Computed effective hole mass, mean nearest-neighbour distance and effective electron mass of crystals that contain copper

The table lists effective hole mass, mean nearest-neighbour distance and effective electron mass for 9 crystals that contain copper. I calculated every value with GFN1-xTB, running tblite 0.8.0.

```
crystal       structure  hole mass (mₑ)  mean nearest-neighbour distance (Å)  electron mass (mₑ)
Cu2BrCl            P3m1             3.7                                2.423                 0.4
CuCl           wurtzite             2.7                                2.385                 0.4
CuAg3Br4          P-43m             2.6                                2.596                 0.6
Cu5AuCl6             R3             2.5                                2.400                 0.5
CuCl        zinc blende             2.4                                2.385                 0.4
Cu3AgBr4          P-43m             2.3                                2.546                 0.4
Cd2CuAg3I8           C2             0.9                                2.774                 0.5
Cd2Cu3AgI8           C2             0.9                                2.709                 0.4
CdCuAgI4            I-4             0.8                                2.723                 0.4
```

There is a tendency for a larger mean nearest-neighbour distance to come with a smaller effective hole mass. Against this, Cu2BrCl has a larger mean nearest-neighbour distance than CuCl (zinc blende) (2.423 Å against 2.385 Å), while its effective hole mass is larger: 3.7 mₑ against 2.4 mₑ.